The data set covers 8 films with (100) faces that contain platinum. Their surface energy and mean nearest-neighbour distance are computed values, from PET-OMat-S calculations run in UPET.

| crystal | crystal structure | film | surface energy (J/m²) | mean nearest-neighbour distance (Å) |
|---|---|---|---|---|
| VPt2(100) | Immm | 9.6 Å | 2.27 | 2.598 |
| Ta8Pt(100) | I4/mmm | 4.8 Å | 2.87 | 2.729 |
| Ti2PdPtSi2(100) | Pmn2_1 | 5.7 Å | 2.08 | 2.472 |
| YPt(100) | Pnma | 10.4 Å | 1.11 | 2.867 |
| Ti2NiPtSi2(100) | Pmn2_1 | 7.4 Å | 2.24 | 2.405 |
| TaPtSi2(100) | Pmn2_1 | 3.5 Å | 1.42 | 2.423 |
| NiPtMo(100) | Imm2 | 5.4 Å | 2.33 | 2.524 |
| Fe2PdPt(100) | I4/mmm | 7.6 Å | 2.01 | 2.624 |

The values of surface energy span from 1.11 J/m² (YPt(100)) up to 2.87 J/m² (Ta8Pt(100)). Within this table, surface energy and mean nearest-neighbour distance show no clear relationship.